Here we collect calculated refractive index and formation energy for 19 crystals of space group Cm. The calculations used r2SCAN and were run in the unnamed plane-wave code.

| crystal | long-wavelength refractive index | formation energy (eV/atom) |
|---|---|---|
| Ba2CuAgO3 | 2.059 | -1.7395 |
| GaBP2 | 3.119 | -0.3572 |
| Mg2Cd2TeS3 | 2.240 | -1.1026 |
| Ga2SiGeO7 | 1.822 | -2.2131 |
| Mg4Zn2Te3S3 | 2.260 | -1.0893 |
| MgCdTeS | 2.340 | -1.0158 |
| Al2Ga2AsP3 | 2.945 | -0.6111 |
| Ba3SrCaO5 | 1.949 | -2.8317 |
| ZrHfGe2O8 | 1.948 | -2.6905 |
| Zn2AlAgSO3 | 2.182 | -1.5676 |
| BaSr3CaO5 | 1.903 | -2.9352 |
| Al3GaTe2S4 | 2.298 | -0.9676 |
| B4AsP3 | 2.969 | -0.3647 |
| TaNbGa2O8 | 2.021 | -2.6211 |
| MgZnCdO3 | 2.011 | -1.8548 |
| Lu3YO6 | 2.049 | -3.7981 |
| AlGa3Hg2Se4 | 2.574 | -0.5563 |
| CaMg5Se6 | 2.041 | -1.5430 |
| MgCdTe2 | 2.458 | -0.8120 |

The refractive index and the formation energy tend to go together in this table: a higher refractive index usually comes with a higher formation energy. Compare Lu3YO6 with Ga2SiGeO7. Although Lu3YO6 has the higher refractive index (2.049 versus 1.822), its formation energy of -3.7981 eV/atom is lower than the -2.2131 eV/atom of Ga2SiGeO7. Although the refractive index of Lu3YO6 (2.049) is close to that of CaMg5Se6 (2.041), their formation energies differ clearly, at -3.7981 eV/atom and -1.5430 eV/atom. Averaged over the 3 crystals that contain phosphorus, the refractive index is 3.011. For the remaining crystals the mean is 2.135.